**Point defects in crystals that contain aluminium: change in volume per atom, distance to the site's neighbours and density of states near the Fermi level**

The table lists the change in volume per atom, distance to the site's neighbours and density of states near the Fermi level of 8 point defects in crystals that contain aluminium. All values were calculated with PBE in GPAW 26.7.0.

| crystal | crystal structure | defect | change in volume (%) | mean distance to neighbours (Å) | DOS within 0.4 eV of the Fermi level (states/eV per atom) |
|---|---|---|---|---|---|
| Ta3AlC2 | P6_3/mmc | 25% Zn | 0.1 | 2.983 | 0.29 |
| Al13Os4 | C2/m | 7.69% Cd | 2.3 | 2.935 | 0.27 |
| TiNbAl6 | Cmmm | 16.7% Sn | 5.2 | 2.893 | 0.28 |
| AlAg | WC type | 12.5% Si, −0.8% biaxial strain in the (0001) plane | 0.2 | 2.866 | 0.30 |
| ZrAlNi | P-62m | 16.7% Ga | -0.2 | 2.846 | 0.58 |
| Cr2Al | I4/mmm | Sn-doped, cell of 27 atoms | 1.6 | 2.791 | 0.80 |
| Ta6AlSiC4 | P-6m2 | As-doped, cell of 48 atoms | 0.2 | 2.683 | 0.35 |
| TiNbAlC | P-6m2 | 25% N | -0.9 | 2.137 | 0.39 |

The distance to the site's neighbours and the density of states near the Fermi level tend to move in opposite directions. A larger distance to the site's neighbours usually goes with a lower density of states near the Fermi level. ZrAlNi with 16.7% Ga and As-doped Ta6AlSiC4 go against this trend. ZrAlNi with 16.7% Ga has the larger distance to the site's neighbours of the two, 2.846 Å against 2.683 Å. Yet its density of states near the Fermi level is higher: 0.58 states/eV per atom against 0.35 states/eV per atom. Sn-doped Cr2Al and TiNbAlC with 25% N also break the trend. Sn-doped Cr2Al has the larger distance to the site's neighbours, 2.791 Å compared with 2.137 Å. But its density of states near the Fermi level, 0.80 states/eV per atom, is higher than the 0.39 states/eV per atom of TiNbAlC with 25% N. Of all crystals here, Sn-doped Cr2Al has the highest density of states near the Fermi level, with 0.80 states/eV per atom. At the other end is Al13Os4 with 7.69% Cd, with 0.27 states/eV per atom. Compare AlAg with 12.5% Si and ZrAlNi with 16.7% Ga. Their distance to the site's neighbours is almost equal, at 2.866 Å and 2.846 Å. Their density of states near the Fermi level differs, at 0.30 states/eV per atom and 0.58 states/eV per atom.